All distance to the site's neighbours and change in volume per atom values in the following table come from PET-MAD-S 1.6+D3(BJ) calculations in UPET. The table covers 10 gallium-doped crystals.

```
crystal,crystal structure,defect,mean distance to neighbours (Å),change in volume (%)
Si3Ge6SnPb2,P31m,"Ga-doped, cell of 36 atoms",2.43,-2.1
InP,zinc blende,"Ga-doped, cell of 32 atoms",2.39,-1.5
Cd2SeS,P3m1,"Ga-doped, cell of 32 atoms",2.42,-1.2
CdSe,wurtzite,"Ga-doped, cell of 36 atoms",2.45,-1.0
MgGeAs2,I-42d,"Ga-doped, cell of 32 atoms",2.44,-0.3
Al2CdSe4,I-4,"Ga-doped, cell of 35 atoms",2.41,0.1
Zn3Cd3TeS5,P3m1,"Ga-doped, cell of 36 atoms",2.38,0.9
AlInCdO4,R3m,"Ga-doped, cell of 28 atoms",1.95,1.0
AlAgO2,P6_3/mmc,"Ga-doped, cell of 32 atoms",1.97,1.1
SrB2C2,I4/mcm,"Ga-doped, cell of 40 atoms",1.83,3.2
```

As a rule, where the distance to the site's neighbours is larger, the change in volume per atom is smaller. Not every pair fits. The change in volume per atom of Ga-doped MgGeAs2 is larger than that of Ga-doped InP (-0.3 % against -1.5 %), although the distance to the site's neighbours of Ga-doped MgGeAs2 is larger (2.44 Å against 2.39 Å).

A mean distance to the site's neighbours of 2.43 Å holds for the 3 crystals that contain selenium, and one of 2.20 Å for all others. I find Ga-doped InP and Ga-doped Zn3Cd3TeS5 nearly matched in distance to the site's neighbours (2.39 Å, 2.38 Å), while their change in volume per atom values (-1.5 %, 0.9 %) are clearly different. Of all entries, Ga-doped CdSe has the largest distance to the site's neighbours, at 2.45 Å, and Ga-doped SrB2C2 the smallest, at 1.83 Å.